Using optB88-vdW as implemented in SIESTA, the minimum direct gap and elastic constant C11 were computed for 6 crystals that contain oxygen. The table summarizes these values.

| crystal | minimum direct gap (eV) | C11 (GPa) |
|---|---|---|
| NaNbO2 (P6_3/mmc) | 1.611 | 364 |
| Mg3ZnO4 (R-3m) | 3.338 | 312 |
| ZnO (rock salt) | 2.196 | 308 |
| TiO2 (P4_2/mnm) | 1.779 | 261 |
| GeO2 (P4_2/mnm) | 0.559 | 228 |
| Li5AgSO2 (P4/mmm) | 2.580 | 96 |

Among the crystals in the table, Mg3ZnO4 has the largest minimum direct gap, at 3.338 eV, and GeO2 the smallest, at 0.559 eV. In this table, the elastic constant C11 and the minimum direct gap show no clear relation to each other. Although Mg3ZnO4 and ZnO are almost equal in elastic constant C11, at 312 GPa and 308 GPa, their minimum direct gap differs markedly: 3.338 eV against 2.196 eV.